For 10 point defects in crystals that contain oxygen, the following table gives the gap between filled and empty levels and maximum atomic spin moment as calculated with r2SCAN in VASP.

| crystal | crystal structure | defect | gap between filled and empty levels (eV) | max. spin moment of an atom (μB) |
|---|---|---|---|---|
| MnCO3 | R-3c | O interstitial, cell of 41 atoms | 2.775 | 4.57 |
| BiFeO3 | R3c | Cr-doped, cell of 30 atoms | 1.291 | 4.00 |
| CuAgPO4 | P2_1/c | Cu vacancy, cell of 27 atoms | 0.081 | 0.70 |
| Mg2Zn3O5 | Imm2 | Cu-doped, cell of 30 atoms | 0.568 | 0.66 |
| Sr2ZrTiO6 | I4/m | 4.17% N | 0.000 | 0.49 |
| LiNbO3 | R3c | Cl-doped, cell of 40 atoms | 0.086 | 0.37 |
| LiO | P6_3/mmc | 2.78% As | 0.000 | 0.32 |
| Y2O3 | R-3c | Li interstitial, cell of 31 atoms | 0.805 | 0.21 |
| K3TaO8 | I-42m | Hf-doped, cell of 48 atoms | 0.000 | 0.11 |
| Hf2SiGeO8 | I-4 | In-doped, cell of 24 atoms | 0.000 | 0.09 |

On the whole, the gap between filled and empty levels rises with the maximum atomic spin moment, with some exceptions. The tendency does not hold for the Cu vacancy in CuAgPO4 and the Li interstitial in Y2O3. With 0.70 μB against 0.21 μB, the Cu vacancy in CuAgPO4 has the larger maximum atomic spin moment, yet its gap between filled and empty levels is smaller: 0.081 eV against 0.805 eV.